Table of ionisation energy and mean nearest-neighbour distance for sheets that contain tellurium

For 8 sheets that contain tellurium, the ionisation energy and mean nearest-neighbour distance were calculated with PBE using VASP. The results are given in the table below.

| crystal | ionisation energy (eV) | mean nearest-neighbour distance (Å) |
|---|---|---|
| GeBi2Te4 | 5.209 | 3.041 |
| Ge2SnSb6Te12 | 4.891 | 3.027 |
| GeBiSbTe4 | 5.092 | 3.010 |
| GeBiSbTe3Se | 5.076 | 2.985 |
| BiSb3Te2Se4 | 5.595 | 2.854 |
| HfTiGe2Te8 | 4.637 | 2.741 |
| TlTeCl | 6.563 | 2.666 |
| Sb2Te2O | 4.616 | 2.501 |

In this set of crystals, the ionisation energy varied without any apparent dependence on the mean nearest-neighbour distance. Among these crystals, the mean nearest-neighbour distance reached its maximum of 3.041 Å for GeBi2Te4 and its minimum of 2.501 Å for Sb2Te2O.